## Films with (10-10) faces: surface energy and mean nearest-neighbour distance

This table reports calculated surface energy and mean nearest-neighbour distance for 12 films with (10-10) faces. The calculations were made with PET-OMat-S+D3(BJ) in UPET.

```json
[
  {"crystal": "AlN(10-10)", "crystal structure": "P6_3/mmc", "film": "11.4 Å", "surface energy (J/m²)": 2.3, "mean nearest-neighbour distance (Å)": 1.889},
  {"crystal": "HfSiC2(10-10)", "crystal structure": "P6_3mc", "film": "5.8 Å", "surface energy (J/m²)": 1.8, "mean nearest-neighbour distance (Å)": 1.937},
  {"crystal": "Zn2SeS(10-10)", "crystal structure": "P6_3mc", "film": "10.3 Å", "surface energy (J/m²)": 0.7, "mean nearest-neighbour distance (Å)": 2.318},
  {"crystal": "Ga3As2P(10-10)", "crystal structure": "P6_3mc", "film": "6.8 Å", "surface energy (J/m²)": 0.8, "mean nearest-neighbour distance (Å)": 2.380},
  {"crystal": "Al6SbAs5(10-10)", "crystal structure": "P31m", "film": "12.2 Å", "surface energy (J/m²)": 0.9, "mean nearest-neighbour distance (Å)": 2.456},
  {"crystal": "LiMgP(10-10)", "crystal structure": "P-62m", "film": "22.7 Å", "surface energy (J/m²)": 1.3, "mean nearest-neighbour distance (Å)": 2.501},
  {"crystal": "Mg3Se2S(10-10)", "crystal structure": "P-3m1", "film": "13.1 Å", "surface energy (J/m²)": 1.4, "mean nearest-neighbour distance (Å)": 2.535},
  {"crystal": "ZnTe(10-10)", "crystal structure": "P6_3mc", "film": "7.4 Å", "surface energy (J/m²)": 0.5, "mean nearest-neighbour distance (Å)": 2.567},
  {"crystal": "CdSe(10-10)", "crystal structure": "wurtzite", "film": "3.7 Å", "surface energy (J/m²)": 0.4, "mean nearest-neighbour distance (Å)": 2.598},
  {"crystal": "GaSb(10-10)", "crystal structure": "wurtzite", "film": "7.6 Å", "surface energy (J/m²)": 0.6, "mean nearest-neighbour distance (Å)": 2.630},
  {"crystal": "CdTe(10-10)", "crystal structure": "wurtzite", "film": "16.2 Å", "surface energy (J/m²)": 0.3, "mean nearest-neighbour distance (Å)": 2.799},
  {"crystal": "BaLiBi(10-10)", "crystal structure": "P-62m", "film": "7.3 Å", "surface energy (J/m²)": 0.7, "mean nearest-neighbour distance (Å)": 3.179}
]
```

As a tendency, the surface energy and the mean nearest-neighbour distance run in opposite directions: the crystals whose surface energy is higher mostly have a mean nearest-neighbour distance that is smaller. Compared with Zn2SeS(10-10), Mg3Se2S(10-10) has a higher surface energy, 1.4 J/m² against 0.7 J/m². Its mean nearest-neighbour distance, however, is larger: 2.535 Å for Mg3Se2S(10-10) and 2.318 Å for Zn2SeS(10-10). Another case I found runs against the trend as well. For BaLiBi(10-10) the surface energy is 0.7 J/m² and for CdSe(10-10) it is 0.4 J/m², so BaLiBi(10-10) has the higher surface energy. Even so, the mean nearest-neighbour distance of BaLiBi(10-10), 3.179 Å, is larger than that of CdSe(10-10), 2.598 Å. Of the crystals in the table, BaLiBi(10-10) has the largest mean nearest-neighbour distance (3.179 Å) and AlN(10-10) the smallest (1.889 Å).